The table lists the band gap, lattice parameter a and lattice parameter b of 9 crystals of space group Pna2_1. All values were calculated with LDA in CP2K 2026.2.

```
crystal,band gap (eV),a (Å),b (Å)
MgSiSb2,0.80,7.412,8.855
MgSiAs2,1.47,6.806,8.251
MgSiP2,1.86,6.519,7.985
MgSnN2,1.58,5.842,6.827
CdSiN2,1.84,5.344,6.632
MgGeN2,3.17,5.444,6.563
MgZnO2,1.99,5.622,6.448
MgSiN2,4.21,5.246,6.425
ZnGeN2,2.30,5.381,6.341
```

Where the lattice parameter b was larger, the lattice parameter a was mostly larger too. CdSiN2 and MgZnO2 did not fit this. The lattice parameter b of CdSiN2 was larger (6.632 Å against 6.448 Å), but its lattice parameter a, 5.344 Å, was smaller than the 5.622 Å of MgZnO2. Along MgSiN2 5.246 Å, MgGeN2 5.444 Å, MgSnN2 5.842 Å, one element moved down its group while the others stayed the same, and each step raised the lattice parameter a.